So what's in the table: 10 point defects in crystals that contain indium, with density of states near the Fermi level and change in volume per atom for each, worked out using HSE06 in the unnamed plane-wave code.

| crystal | crystal structure | defect | DOS within 0.4 eV of the Fermi level (states/eV per atom) | change in volume (%) |
|---|---|---|---|---|
| Zr3InN2 | P6_3/mmc | S-doped, cell of 36 atoms | 0.35 | 2.17 |
| In2Ag | I4/mcm | Cd-doped, cell of 24 atoms | 0.35 | 1.44 |
| InAs | rock salt | Sn-doped, cell of 32 atoms | 0.49 | 0.29 |
| Ti2In5 | P4/mbm | Mg-doped, cell of 28 atoms | 0.52 | 0.17 |
| Ca3InO | Pm-3m | 4.17% Na | 0.41 | −0.18 |
| Ca2In8Ag | P4/mmm | Ge-doped, cell of 44 atoms | 0.37 | −0.63 |
| Nb3In | Pm-3n | Al-doped, cell of 32 atoms | 1.03 | −0.75 |
| InPd3 | I4/mmm | Ni-doped, cell of 32 atoms | 0.31 | −0.78 |
| InRh | CsCl type | 25% Ni | 0.46 | −1.25 |
| InSb | Cmcm | Ti-doped, cell of 24 atoms | 0.33 | −2.99 |

The highest density of states near the Fermi level in the table belongs to Al-doped Nb3In, at 1.03 states/eV per atom, and the lowest to Ni-doped InPd3, at 0.31 states/eV per atom. There's no obvious trend connecting density of states near the Fermi level with change in volume per atom in these data.